**A table of crystals that contain scandium with their Debye temperature and shear modulus**

In this exercise we look at 8 crystals that contain scandium. For each one, the Debye temperature and shear modulus were calculated with PET-OMat-S+D3(BJ), using UPET.

```
crystal	structure	elastic Debye temperature (K)	shear modulus (GPa)
YScInN3	Cmmm	593.84	111
ScInN2	Pmmn	593.62	110
Y2ScInN4	Cmme	588.54	110
Sc2GaIn2N5	Cm	583.96	105
ScAl2Ga2InN6	Cm	581.32	81
YScInN3	Imm2	572.56	103
YScN2	R3m	393.30	37
ScInCu2O4	R-3m	377.11	39
```

The shear modulus ranges from 37 GPa for YScN2 up to 111 GPa for YScInN3 (Cmmm). In most rows, the Debye temperature is higher when the shear modulus is higher. This is a tendency rather than a strict rule. Compare YScInN3 (Imm2) and ScAl2Ga2InN6. YScInN3 (Imm2) has the higher shear modulus, 103 GPa against 81 GPa. But its Debye temperature, 572.56 K, is lower than the 581.32 K of ScAl2Ga2InN6.

Keep in mind that some of these crystals exist only on paper, and calculations of this kind cannot tell us whether all of them can be made.